This page collects calculated density of states near the Fermi level and substitution energy for 15 strontium-doped crystals. The calculations used PBE as implemented in VASP.

```
crystal	crystal structure	defect	DOS within 0.4 eV of the Fermi level (states/eV per atom)	substitution energy (eV)
YB6	Pm-3m	Sr-doped, cell of 56 atoms	0.12	-0.380
YB2C2	P4/mbm	Sr-doped, cell of 40 atoms	0.16	1.038
YSb	rock salt	Sr-doped, cell of 32 atoms	0.18	0.740
CaCuO2	P4/mmm	Sr-doped, cell of 32 atoms	0.19	0.333
CaIn2	P6_3/mmc	Sr-doped, cell of 36 atoms	0.20	-0.032
BaCaNb2O6	P4mm	Sr-doped, cell of 40 atoms	0.27	-0.419
LaIrSi3	I4mm	Sr-doped, cell of 25 atoms	0.31	1.130
YGa5Co	P4/mmm	Sr-doped, cell of 28 atoms	0.35	1.514
BaPtP	P2_13	Sr-doped, cell of 24 atoms	0.40	0.060
LaRu2P2	I4/mmm	Sr-doped, cell of 25 atoms	0.49	0.711
CsOs2O6	Fd-3m	Sr-doped, cell of 36 atoms	0.58	-1.568
LaHg2	P6/mmm	Sr-doped, −3% biaxial strain in the (0001) plane, cell of 36 atoms	0.80	-0.028
K	bcc	Sr-doped, cell of 32 atoms	0.81	0.406
La3Si2	P4/mbm	Sr-doped, cell of 30 atoms	0.98	0.297
YNi5	P6/mmm	Sr-doped, cell of 36 atoms	1.15	1.903
```

- The substitution energy is highest for Sr-doped YNi5 and lowest for Sr-doped CsOs2O6, with values of 1.903 eV and −1.568 eV.
- No clear trend connects the density of states near the Fermi level with the substitution energy here.
- Averaged over the 3 crystals that contain oxygen, the substitution energy is −0.551 eV. For the rest it is 0.613 eV.

The defects are neutral, and their energies are for atoms exchanged with the pure elements.